# Worked example: change in volume per atom and maximum atomic spin moment of point defects in crystals that contain indium

The table below lists the change in volume per atom and maximum atomic spin moment of 7 point defects in crystals that contain indium, all calculated with PBEsol in the unnamed plane-wave code.

| crystal | crystal structure | defect | change in volume (%) | max. spin moment of an atom (μB) |
|---|---|---|---|---|
| InCuSe2 | I-42d | Co-doped, cell of 40 atoms | -2.268 | 1.75 |
| InNi | CsCl type | 6.25% Co | -0.145 | 0.50 |
| CrIn2TeO8 | Cmmm | Br-doped, cell of 24 atoms | 5.322 | 2.07 |
| In | I4/mmm | 3.12% Gd | -0.344 | 7.08 |
| In2CuO4 | spinel | Co-doped, cell of 28 atoms | -3.586 | 0.63 |
| Na3InP2O8 | C2/m | Sn-doped, cell of 56 atoms | 3.193 | 0.53 |
| In2Ge2O7 | C2/m | Bi-doped, cell of 33 atoms | 2.107 | 0.21 |

No crystal in the table exceeds Br-doped CrIn2TeO8 in change in volume per atom (5.322 %), and none falls below Co-doped In2CuO4 (-3.586 %). Knowing the change in volume per atom of a crystal here tells us little about its maximum atomic spin moment. The 4 crystals that contain oxygen have a mean change in volume per atom of 1.759 %, the others one of -0.919 %.